Computed electron affinity, band gap and mean nearest-neighbour distance for films with (001) faces

The table lists the electron affinity, band gap and mean nearest-neighbour distance of 9 films with (001) faces. All values were calculated with PBEsol in VASP 6.6.1.

```
crystal          crystal structure                     film  electron affinity (eV)  band gap (eV)  mean nearest-neighbour distance (Å)
Zn3AsP5(001)                     –  14 Å, As at the surface                   3.460          1.330                                 2.24
Cu2S(001)                        –   8 Å, Cu at the surface                   3.732          0.959                                 2.20
MgInBr3(001)                  Pnma                   15.1 Å                   3.847          1.691                                 2.73
HfTiO4(001)                   P2/c                   10.1 Å                   3.862          2.190                                 1.94
BaTiAg2Se4(001)               I222                    4.2 Å                   4.048          1.583                                 2.55
CaMoO4(001)                 I4_1/a                   11.3 Å                   4.118          3.287                                 1.88
SiGeO4(001)                P-42_1m                    5.6 Å                   5.120          2.915                                 1.69
MgSnO3(001)                   C2/m                   18.1 Å                   5.147          1.942                                 1.97
NaIO4(001)                  I4_1/a                   11.7 Å                   6.206          2.014                                 1.90
```

Where the band gap is larger, the mean nearest-neighbour distance is usually smaller. For MgInBr3(001) and Cu2S(001) the order is not as expected. MgInBr3(001) has a larger band gap (1.691 eV against 0.959 eV) and a larger mean nearest-neighbour distance (2.73 Å against 2.20 Å). The 5 crystals that contain oxygen have a mean band gap of 2.470 eV. The others have a mean of 1.391 eV.